A table of computed band gap, lattice parameter a and Fermi velocity for crystals with the zinc-blende structure

This table gives computed band gap, lattice parameter a and Fermi velocity for 7 crystals with the zinc-blende structure. The calculations used TPSS as implemented in VASP. The calculations do not produce the mean atomic mass. We obtain it from the formula of each crystal.

```
crystal  band gap (eV)   a (Å)  mean Fermi velocity (×10⁵ m/s)  mean atomic mass (u)
TaGe               0.0  5.8306                           3.955                 126.8
TiN                0.0  4.5980                           5.102                  30.9
NiSb               0.0  5.6597                           6.982                  90.2
VN                 0.0  4.4516                           2.306                  32.5
TaN                0.0  4.7545                           3.968                  97.5
BiSb               0.0  7.1238                           5.222                 165.4
GePb               0.0  6.4226                           8.158                 139.9
```

BiSb has the largest lattice parameter a in the table, at 7.1238 Å. VN has the smallest, at 4.4516 Å. We observe a positive trend between the mean atomic mass and the lattice parameter a. Exceptions may occur. An exception appears for VN and TiN. Their mean atomic masses are 32.5 u and 30.9 u, so the mean atomic mass of VN is higher. Their lattice parameters a are 4.4516 Å and 4.5980 Å, so the lattice parameter a of VN is smaller.